The table lists 7 crystals that contain calcium with their effective electron mass, band gap and formation energy. All values were calculated with PBEsol in SIESTA 5.4.2.

| crystal | structure | electron mass (mₑ) | band gap (eV) | formation energy (eV/atom) |
|---|---|---|---|---|
| Ca2ZnH6 | I4/mmm | 0.426 | 0.456 | -0.48 |
| Ca3CdI2N2 | Cmm2 | 0.389 | 0.476 | -1.04 |
| Ca2ZrSnS6 | P2_1/c | 0.468 | 0.646 | -1.50 |
| SrCaSn2O6 | Fm-3m | 0.187 | 1.215 | -2.22 |
| Ca2ZrTiO6 | P4/mmm | 0.555 | 2.350 | -3.31 |
| CaAlGaSe4 | I-4 | 0.271 | 2.513 | -1.08 |
| CaF2 | fluorite | 0.541 | 7.218 | -4.14 |

CaF2 has the largest band gap in the table, 7.218 eV. Ca2ZnH6 has the smallest, 0.456 eV. Crystals with a larger band gap mostly have a lower formation energy. CaAlGaSe4 and SrCaSn2O6 go against this. CaAlGaSe4 has a larger band gap (2.513 eV against 1.215 eV), yet its formation energy is higher (-1.08 eV/atom against -2.22 eV/atom). The calculations give no answer on whether all these crystals can be made. Some of them are only hypothetical.